Shown below are 10 crystals that contain aluminium with their density, formation energy and mean nearest-neighbour distance. All values were calculated with PBEsol using VASP.

| crystal | structure | density (g/cm³) | formation energy (eV/atom) | mean nearest-neighbour distance (Å) |
|---|---|---|---|---|
| YAl2GaN4 | Pmm2 | 5.40 | −1.011 | 2.04 |
| NbAl2WN4 | P3m1 | 7.04 | −0.852 | 1.91 |
| Al3GaAs2N2 | Fmm2 | 4.31 | −0.497 | 2.09 |
| AlInAg2Se4 | Pm | 5.39 | −0.393 | 2.46 |
| Al2Cu2Au3Pd2 | P3m1 | 12.38 | −0.377 | 2.57 |
| Al2Ga2SbAs3 | Pm | 4.62 | −0.298 | 2.48 |
| Al2CuAgTe4 | P1 | 5.35 | −0.243 | 2.57 |
| AlGa3Sb3P | Pm | 4.96 | −0.141 | 2.51 |
| Al5Co3Cu4 | Cmm2 | 6.13 | −0.020 | 2.34 |
| Al5Cu | Pmmn | 3.57 | 0.013 | 2.68 |

Among these crystals, the formation energy is highest for Al5Cu and lowest for YAl2GaN4, at 0.013 eV/atom and −1.011 eV/atom respectively. On the whole, the formation energy and the mean nearest-neighbour distance rise together: where the formation energy is higher, the mean nearest-neighbour distance is mostly larger too. One counterexample is Al5Co3Cu4, whose formation energy of −0.020 eV/atom is higher than that of Al2Cu2Au3Pd2 (−0.377 eV/atom), although its mean nearest-neighbour distance, 2.34 Å, is smaller than the 2.57 Å of Al2Cu2Au3Pd2. A mean formation energy of −0.787 eV/atom is found for the 3 crystals that contain nitrogen, against −0.208 eV/atom for all other entries.